# Mean nearest-neighbour distance, work function and maximum atomic spin moment of films that contain nickel, calculated

We calculated mean nearest-neighbour distance, work function and maximum atomic spin moment for 7 films that contain nickel. The runs used PBE in Quantum ESPRESSO. Results are in the table.

```
crystal        crystal structure                    film  mean nearest-neighbour distance (Å)  work function (eV)  max. spin moment of an atom (μB)
CoNiPt2(110)                Pmmm                   8.7 Å                                2.591                5.25                             2.088
Ni3Pt2(100)                    –  8 Å, Pt at the surface                                2.556                5.24                             0.902
CoNiCuIr(110)               Pmm2                   4.2 Å                                2.487                5.07                             1.913
CoNiCu(010)                 Imm2                   5.4 Å                                2.474                4.80                             1.947
Fe2CoNi(100)              I4/mmm                   3.6 Å                                2.423                4.60                             2.967
MnNi(110)              CsCl type                   8.3 Å                                2.474                4.55                             3.609
MnNi3Pt(100)                   –  8 Å, Mn at the surface                                2.503                4.29                             3.727
```

CoNiPt2(110) has the largest work function in the table, at 5.25 eV. MnNi3Pt(100) has the smallest, at 4.29 eV. Crystals with a larger work function mostly have a smaller maximum atomic spin moment. CoNiPt2(110) and CoNiCuIr(110) do not fit. With 5.25 eV against 5.07 eV, CoNiPt2(110) has the larger work function. Its maximum atomic spin moment, 2.088 μB, is nonetheless larger than that of CoNiCuIr(110), 1.913 μB. With 5.25 eV and 5.24 eV, CoNiPt2(110) and Ni3Pt2(100) match in work function. In maximum atomic spin moment they differ, at 2.088 μB and 0.902 μB.